The following table gives the calculated minimum optical phonon frequency and refractive index for each of 9 crystals of space group Pmmm that contain oxygen. All values were obtained with PBEsol in VASP 6.6.1.

| crystal | min. optical phonon at Γ (cm⁻¹) | long-wavelength refractive index |
|---|---|---|
| ZrSiO4 | -256.4 | 2.2 |
| HfSiO4 | -231.3 | 2.1 |
| HfSi2SnO8 | -210.1 | 2.1 |
| SnSiO4 | -191.8 | 2.0 |
| Zr2SiSnO8 | -117.3 | 2.2 |
| HfSn3O8 | 67.4 | 2.1 |
| Si2GeSnO8 | 111.3 | 2.0 |
| Mg3ZnO4 | 150.6 | 1.9 |
| SiGeO4 | 159.0 | 2.0 |

The highest minimum optical phonon frequency in the table belongs to SiGeO4 (159.0 cm⁻¹), the lowest to ZrSiO4 (-256.4 cm⁻¹). A higher refractive index is generally accompanied by a lower minimum optical phonon frequency in this table. One exception is Zr2SiSnO8. Its refractive index of 2.2 exceeds the 2.1 of HfSiO4, while its minimum optical phonon frequency, at -117.3 cm⁻¹, is higher than that of HfSiO4, at -231.3 cm⁻¹.

In the table above, a negative frequency denotes an imaginary frequency. Its presence indicates that the structure is not stable in this form. Calculations of this kind leave open whether every one of these crystals can be made, and some of them exist only on paper.